Calculated change in volume per atom and distance to the site's neighbours of point defects in crystals that contain nitrogen

Consider the following 8 point defects in crystals that contain nitrogen. Their change in volume per atom and distance to the site's neighbours were calculated using UPET at the PET-OMat-S level, and the results are given in the table.

| crystal | crystal structure | defect | change in volume (%) | mean distance to neighbours (Å) |
|---|---|---|---|---|
| GaInN2 | I-42d | Pb-doped, cell of 32 atoms | 3.183 | 2.20 |
| Sc2GaInN4 | R-3m | Sn-doped, cell of 32 atoms | 1.903 | 2.24 |
| HfTiBN | R3m | 14.3% Se | 3.812 | 2.52 |
| Sc4AlN5 | R-3m | 20% Si | 13.619 | 2.78 |
| Si3Ge3N8 | Cc | In-doped, cell of 28 atoms | 3.319 | 2.06 |
| ScAl7N8 | Cm | 14.3% Hg | 6.760 | 2.25 |
| Zn3N2 | Ia-3 | Ga-doped, cell of 40 atoms | 0.342 | 2.02 |
| AlGa4B3N8 | Pmm2 | Cd-doped, cell of 32 atoms | 2.745 | 2.11 |

At one end of the range of changes in volume per atom stands Sc4AlN5 with 20% Si, with 13.619 %. At the other end is Ga-doped Zn3N2, with 0.342 %. Crystals with a larger distance to the site's neighbours tend, on the whole, to have a larger change in volume per atom as well. Compare Sn-doped Sc2GaInN4 with In-doped Si3Ge3N8. The distance to the site's neighbours of Sn-doped Sc2GaInN4 is larger (2.24 Å against 2.06 Å), while its change in volume per atom is smaller (1.903 % against 3.319 %). Averaged over the 3 crystals that contain aluminium, the change in volume per atom comes to 7.708 %, compared with 2.512 % for the rest.